**Band gaps for a set of crystals that contain gallium**

Here we consider 15 crystals that contain gallium and report their band gaps, which were calculated at the PBEsol level with SIESTA 5.4.2. All calculations start from crystal structures that were first relaxed with r2SCAN. The mean atomic mass is not a result of the calculations but follows directly from the chemical formula.

<table>
<tr><th>crystal</th><th>structure</th><th>mean atomic mass (u)</th><th>band gap (eV)</th></tr>
<tr><td>AlGa3O6</td><td>R3</td><td>33.21</td><td>3.36</td></tr>
<tr><td>ScGaO3</td><td>P6_3cm</td><td>32.54</td><td>3.30</td></tr>
<tr><td>ScZnGaO4</td><td>R3m</td><td>34.87</td><td>2.46</td></tr>
<tr><td>GaInO3</td><td>P6_3/mmc</td><td>46.51</td><td>1.48</td></tr>
<tr><td>Al5GaAs3P3</td><td>P3m1</td><td>43.53</td><td>1.26</td></tr>
<tr><td>AlGa2As3</td><td>Imm2</td><td>65.20</td><td>1.02</td></tr>
<tr><td>ScAl2GaSb4</td><td>Cm</td><td>81.96</td><td>0.78</td></tr>
<tr><td>Al5GaSb6</td><td>P3m1</td><td>77.93</td><td>0.73</td></tr>
<tr><td>GaIn5P6</td><td>P3m1</td><td>69.14</td><td>0.49</td></tr>
<tr><td>GaIn5As6</td><td>P3m1</td><td>91.11</td><td>0.00</td></tr>
<tr><td>YGa3</td><td>Cu3Au type</td><td>74.52</td><td>0.00</td></tr>
<tr><td>SrGaGe</td><td>P-6m2</td><td>76.66</td><td>0.00</td></tr>
<tr><td>Ga2Cu3Ag</td><td>P3m1</td><td>72.99</td><td>0.00</td></tr>
<tr><td>Y4GaAgHg2</td><td>R-3m</td><td>116.80</td><td>0.00</td></tr>
<tr><td>Ga3In2SbAs3N3</td><td>P31m</td><td>68.95</td><td>0.00</td></tr>
</table>

The 4 crystals that contain oxygen have a mean band gap of 2.65 eV, compared with 0.39 eV for the rest. Crystals with a higher mean atomic mass tend to have a smaller band gap. Among the departures from this tendency is ScAl2GaSb4. Its mean atomic mass of 81.96 u exceeds the 68.95 u of Ga3In2SbAs3N3, whereas its band gap (0.78 eV) is larger than the 0.00 eV found for Ga3In2SbAs3N3. Likewise, Al5GaSb6 has a higher mean atomic mass than Ga2Cu3Ag (77.93 u and 72.99 u, respectively), but the band gap of Al5GaSb6 is larger: 0.73 eV, compared with 0.00 eV for Ga2Cu3Ag.

As a rule, band gaps from PBEsol come out smaller than the measured values.